# Computed effective electron mass, refractive index and shear modulus for crystals that contain oxygen

The table lists the effective electron mass, refractive index and shear modulus of 19 crystals that contain oxygen, calculated with LDA in VASP. The calculations say nothing about whether each crystal can actually be made. Several of them are hypothetical.

<table>
<tr><th>crystal</th><th>structure</th><th>electron mass (mₑ)</th><th>long-wavelength refractive index</th><th>shear modulus (GPa)</th></tr>
<tr><td>ZrHf3O8</td><td>P2/m</td><td>0.8</td><td>2.2</td><td>105.6</td></tr>
<tr><td>Ba2ZrTiO6</td><td>Fm-3m</td><td>0.6</td><td>2.4</td><td>112.2</td></tr>
<tr><td>MgO</td><td>P4_2/mnm</td><td>0.4</td><td>1.7</td><td>36.5</td></tr>
<tr><td>Li2TeO3</td><td>Cc</td><td>0.9</td><td>2.0</td><td>26.2</td></tr>
<tr><td>Ba2ZrPbO6</td><td>Fm-3m</td><td>0.4</td><td>2.3</td><td>83.7</td></tr>
<tr><td>SnSiO4</td><td>Pc</td><td>0.6</td><td>1.7</td><td>25.0</td></tr>
<tr><td>Zr3HfO8</td><td>C222</td><td>0.6</td><td>2.1</td><td>39.5</td></tr>
<tr><td>BaSnO3</td><td>cubic perovskite</td><td>0.2</td><td>2.2</td><td>102.9</td></tr>
<tr><td>ZrGeO4</td><td>Cmmm</td><td>0.4</td><td>2.2</td><td>111.2</td></tr>
<tr><td>MgSiO3</td><td>C2/m</td><td>0.4</td><td>1.7</td><td>91.8</td></tr>
<tr><td>CaCdSi2O6</td><td>C2/c</td><td>0.4</td><td>1.8</td><td>46.1</td></tr>
<tr><td>MgP2O6</td><td>C2/m</td><td>0.5</td><td>1.7</td><td>52.5</td></tr>
<tr><td>Mg4ZnO5</td><td>Immm</td><td>0.4</td><td>1.9</td><td>122.0</td></tr>
<tr><td>Sc2ZnO4</td><td>spinel</td><td>0.5</td><td>2.1</td><td>79.8</td></tr>
<tr><td>ScTaO4</td><td>I-4m2</td><td>0.5</td><td>2.2</td><td>56.5</td></tr>
<tr><td>NaLi3O2</td><td>Pn-3m</td><td>0.6</td><td>1.7</td><td>19.8</td></tr>
<tr><td>Ca2ZnO3</td><td>P-3m1</td><td>0.4</td><td>2.1</td><td>57.6</td></tr>
<tr><td>NbAlO4</td><td>Cmmm</td><td>0.8</td><td>2.3</td><td>123.8</td></tr>
<tr><td>HfGeO4</td><td>Cmmm</td><td>0.4</td><td>2.2</td><td>121.0</td></tr>
</table>

A higher refractive index mostly goes with a higher shear modulus in this table. Compared with Mg4ZnO5, Ba2ZrPbO6 goes against the tendency. Its refractive index is higher (2.3 against 1.9), but its shear modulus is lower (83.7 GPa against 122.0 GPa). Another exception concerns Zr3HfO8 and MgSiO3. The refractive index of Zr3HfO8 is higher (2.1 against 1.7), but its shear modulus is lower (39.5 GPa against 91.8 GPa for MgSiO3). The highest shear modulus in the table belongs to NbAlO4, at 123.8 GPa, and the lowest to NaLi3O2, at 19.8 GPa.